Band gaps of selected crystals of space group P2_1/c that contain oxygen

The band gaps of 6 crystals of space group P2_1/c that contain oxygen were determined by r2SCAN+rVV10 calculations in the unnamed plane-wave code and are presented below. The mean atomic mass listed in the table is derived from the composition rather than from the calculations.

```
crystal  mean atomic mass (u)  band gap (eV)
AgO                        62            0.1
WO3                        58            2.1
As2O3                      40            3.8
ScOF                       27            5.0
TiO2                       27            2.7
KHCO3                      17            5.9
```

- The mean atomic mass generally runs counter to the band gap, being lower in crystals whose band gap is larger.
- One departure from the trend concerns As2O3 and TiO2: the band gap of As2O3 is larger (3.8 eV versus 2.7 eV), yet its mean atomic mass (40 u) is higher than that of TiO2 (27 u).
- Among the crystals considered, KHCO3 has the largest band gap (5.9 eV), while AgO has the smallest (0.1 eV).